# The minimum optical phonon frequency, volume per atom and maximum zone-centre phonon frequency without LO shift of crystals that contain copper

Calculated minimum optical phonon frequency, volume per atom and maximum zone-centre phonon frequency without LO shift are given for 9 crystals that contain copper. The calculations were done with PBEsol in the unnamed code. The mean atomic mass is not a result of the calculations. It follows from the formula.

```
crystal,structure,mean atomic mass (u),min. optical phonon at Γ (cm⁻¹),volume per atom (Å³),"max. phonon at Γ, no LO shift (cm⁻¹)"
TiCuO2,R3m,36,-84.2,9.9,534
NaCuRe2O8,I-4,49,-38.3,14.6,1054
CuSn4,Ccce,108,35.1,23.3,159
Cu2AuPd6Sn3,Pmmm,110,54.4,15.5,203
Cu2B2Te3S,C2,70,65.5,19.0,596
ScAl2Cu3O6,C2/m,32,70.7,10.7,733
Al2CuAg,Pmmm,56,79.1,14.6,284
ScHfCu2,P4/mmm,88,107.7,16.5,220
Ni3Cu,Cu3Au type,60,207.9,10.6,296
```

In most cases, a higher mean atomic mass goes with a larger volume per atom. Exceptions may occur. Against this tendency, the volume per atom of Cu2AuPd6Sn3 (15.5 Å³) is smaller than that of Cu2B2Te3S (19.0 Å³), although Cu2AuPd6Sn3 has a higher mean atomic mass (110 u against 70 u). Ni3Cu and NaCuRe2O8 also go against the tendency. Ni3Cu has the higher mean atomic mass (60 u against 49 u). Yet its volume per atom is smaller than that of NaCuRe2O8: 10.6 Å³ against 14.6 Å³. The volume per atom ranges from 9.9 Å³ for TiCuO2 to 23.3 Å³ for CuSn4. For CuSn4, the mean atomic mass is 108 u, and for Cu2AuPd6Sn3, 110 u. These are nearly the same. The volume per atom values, 23.3 Å³ and 15.5 Å³, are not.

A negative frequency in this table is to be read as an imaginary one. Its presence shows that the structure is not stable in this form. These results do not establish that all of the crystals can be made. Some exist only on paper.